Density of states near the Fermi level, distance to the site's neighbours, change in volume per atom and substitution energy of point defects in crystals that contain sulfur

Calculations with r2SCAN in the unnamed code gave the density of states near the Fermi level, distance to the site's neighbours, change in volume per atom and substitution energy of 8 point defects in crystals that contain sulfur shown in the table.

| crystal | crystal structure | defect | DOS within 0.4 eV of the Fermi level (states/eV per atom) | mean distance to neighbours (Å) | change in volume (%) | substitution energy (eV) |
|---|---|---|---|---|---|---|
| V5S4 | I4/m | I-doped, cell of 27 atoms | 0.65 | 2.67 | 2.95 | 3.4 |
| Zr2S | CdI2 type | Te-doped, cell of 27 atoms | 0.44 | 2.76 | 2.69 | 3.2 |
| PaSO | half-Heusler | As-doped, cell of 24 atoms | 1.40 | 2.74 | 2.09 | 2.1 |
| CuAsS | Pnma | Sn-doped, cell of 48 atoms | 0.15 | 2.59 | 0.88 | −0.1 |
| La2SeS | P4/mmm | P-doped, cell of 32 atoms | 0.56 | 2.98 | 0.57 | 0.9 |
| TiS | WC type | Cl-doped, cell of 54 atoms | 0.28 | 2.52 | 0.15 | 1.4 |
| Cu2GeS3 | Imm2 | P-doped, cell of 30 atoms | 0.20 | 2.22 | 0.12 | 1.1 |
| Cu3AsS4 | I-42m | N-doped, cell of 32 atoms | 0.33 | 1.93 | −3.01 | 1.9 |

A higher substitution energy mostly goes with a higher density of states near the Fermi level. Cl-doped TiS departs from the tendency relative to P-doped La2SeS: substitution energy 1.4 eV against 0.9 eV, density of states near the Fermi level 0.28 states/eV per atom against 0.56 states/eV per atom. Its density of states near the Fermi level is thus lower although its substitution energy is higher. Substitution energy: maximum 3.4 eV for I-doped V5S4, minimum −0.1 eV for Sn-doped CuAsS.

Each defect is neutral, and its energy is computed for atoms exchanged with the pure elements.